**Calculated effective hole mass and formation energy for crystals that contain germanium**

Using LDA in CP2K, we computed the effective hole mass and formation energy of 9 crystals that contain germanium. The table summarizes these results.

```
crystal     structure  hole mass (mₑ)  formation energy (eV/atom)
Si5Ge2SnC4         R3             0.4                        0.30
Mg2SiGeN4        P2_1             1.5                       −1.20
SiGeSnC3           Cm             0.5                        0.42
Si4GeC5           I-4             0.5                       −0.13
Zn2GeTe3         P3m1             0.4                       −0.17
GeSn2N4         I-42d             1.5                       −0.13
Na4GeO3            Cc             1.7                       −1.60
ZrSi3Ge2N8         Pm             1.2                       −1.10
Si5Ge7             C2             0.3                        0.16
```

Among these crystals, the formation energy is highest for SiGeSnC3 (0.42 eV/atom). It is lowest for Na4GeO3 (−1.60 eV/atom). In most cases, the crystals with a larger effective hole mass have a lower formation energy.

The trend does not hold for SiGeSnC3 and Zn2GeTe3. SiGeSnC3 has an effective hole mass of 0.5 mₑ, which is larger than the 0.4 mₑ of Zn2GeTe3. Its formation energy of 0.42 eV/atom is still higher than the −0.17 eV/atom of Zn2GeTe3. The mean formation energy is 0.20 eV/atom over the 3 crystals that contain carbon. It is −0.67 eV/atom over the remaining crystals.